### Crystals that contain iron: net spin moment per atom and density of states near the Fermi level

The table lists the net spin moment per atom and density of states near the Fermi level of 8 crystals that contain iron, as calculated with PBE in GPAW 26.7.0.

| crystal | net moment per atom (μB) | DOS within 0.2 eV of the Fermi level (states/eV per atom) |
|---|---|---|
| FeNiSi2O6 (R-3) | 0.600 | 0.475 |
| FeMo3N4 (P2/m) | 0.336 | 0.599 |
| Fe2TeO (P2_1/m) | 0.214 | 0.692 |
| MnAlFeSb (P2_1) | 0.820 | 0.775 |
| Fe3Sn (Cu3Au type) | 1.750 | 0.784 |
| FeAgP (P-62m) | 0.895 | 0.916 |
| Fe3Ni3Pt2 (P-4m2) | 1.425 | 0.947 |
| Fe4CoNi2Pt (P4/mmm) | 1.843 | 1.092 |

Of all crystals in the table, Fe2TeO has the smallest net spin moment per atom (0.214 μB) and Fe4CoNi2Pt the largest (1.843 μB). When the crystals are compared by density of states near the Fermi level, those with the higher values are mostly found to have a larger net spin moment per atom too. This does not hold for every pair. Fe2TeO has a higher density of states near the Fermi level than FeNiSi2O6 (0.692 states/eV per atom against 0.475 states/eV per atom), but a smaller net spin moment per atom (0.214 μB against 0.600 μB). MnAlFeSb and Fe3Sn have nearly the same density of states near the Fermi level (0.775 states/eV per atom and 0.784 states/eV per atom) but clearly different net spin moment per atom values (0.820 μB and 1.750 μB).